The workflow computed elastic constant C44, basal-plane product of resistivity and mean free path and bulk modulus for 10 crystals of two elements. It used PBEsol as the method and VASP 6.6.1 as the program. The results are collected in the following table.

```
crystal  structure  C44 (GPa)  basal-plane product of resistivity and mean free path (×10⁻¹⁶ Ω m²)  bulk modulus (GPa)
Ag2F     CdI2 type       14.9                                                                 17.0              105.85
Ta2Mo3      I4/mmm       86.9                                                                  7.0              255.32
NbAu3       P4/mmm       69.5                                                                  7.3              185.07
MgAg          R-3m       24.8                                                                  9.1               69.69
Ta2Ni       I4/mcm       91.7                                                                 11.0              234.07
Ta2Mo       I4/mmm       42.0                                                                  5.6              230.70
FePd        P4/mmm      114.0                                                                  7.5              196.63
AlCu     NiAs type       50.9                                                                 12.0              122.00
TaC      rock salt      180.6                                                                  6.9              346.43
IrRu        P4/mmm      291.9                                                                  3.9              372.19
```

Crystals with a larger basal-plane product of resistivity and mean free path mostly have a lower bulk modulus. Ta2Ni and NbAu3 are an example of an exception. Although the basal-plane product of resistivity and mean free path of Ta2Ni is larger, at 11.0 ×10⁻¹⁶ Ω m² against 7.3 ×10⁻¹⁶ Ω m², its bulk modulus is higher, at 234.07 GPa against 185.07 GPa.